Computed maximum shift of a host atom, defect formation energy and outward shift of the neighbours of point defects in crystals that contain tungsten

Each row of the table is one of 10 point defects in crystals that contain tungsten, and the columns give the maximum shift of a host atom, defect formation energy and outward shift of the neighbours. All values come from calculations with PET-MAD-S 1.6, run in UPET 0.3.1.

| crystal | crystal structure | defect | max. shift of a host atom (Å) | defect formation energy (eV) | mean outward shift of neighbours (Å) |
|---|---|---|---|---|---|
| TiWC | P3m1 | Ti vacancy, cell of 26 atoms | 0.06 | 4.799 | 0.05 |
| WMoN2 | Pmm2 | N vacancy (next to 4 Mo and 2 W), cell of 31 atoms | 0.05 | 0.857 | 0.04 |
| WMoS4 | – | Mo vacancy, sheet, cell of 35 atoms | 0.08 | 5.898 | 0.03 |
| W2MoSi6 | C222 | Si-on-W antisite, cell of 36 atoms | 0.06 | 4.379 | 0.00 |
| TaWMoSi6 | Fmm2 | Si vacancy (next to 1 Mo, 5 Si, 3 Ta and 1 W), cell of 26 atoms | 0.09 | 2.262 | -0.01 |
| V4W3 | I4/mmm | V-on-W antisite (8-fold site), cell of 35 atoms | 0.02 | 0.110 | -0.01 |
| Al10WMo | P312 | Al vacancy (site 3 of 5), cell of 35 atoms | 0.11 | 1.746 | -0.03 |
| TiAl4W | Amm2 | Ti vacancy, cell of 35 atoms | 0.09 | 2.220 | -0.04 |
| ZrWN2 | P-6m2 | N vacancy (next to 3 W and 2 Zr), cell of 31 atoms | 0.44 | 1.565 | -0.04 |
| Al5CuWMo | P4/mmm | Al vacancy (next to 6 Al, 2 Cu, 2 Mo and 2 W), cell of 31 atoms | 0.13 | 2.599 | -0.05 |

The largest outward shift of the neighbours in the table belongs to the Ti vacancy in TiWC, at 0.05 Å. The smallest belongs to the Al vacancy in Al5CuWMo, at -0.05 Å. Looking at the outward shift of the neighbours and the maximum shift of a host atom side by side, one tends to fall as the other rises. The Ti vacancy in TiWC and the V-on-W antisite in V4W3 go against this tendency. The outward shift of the neighbours of the Ti vacancy in TiWC (0.05 Å) is larger than that of the V-on-W antisite in V4W3 (-0.01 Å), yet its maximum shift of a host atom (0.06 Å) is larger than the maximum shift of a host atom of the V-on-W antisite in V4W3 (0.02 Å). The mean outward shift of the neighbours is -0.04 Å for the 3 crystals that contain aluminium and 0.01 Å for all the others.

The energies listed are for neutral defects. Atoms added or removed are exchanged with the pure elements.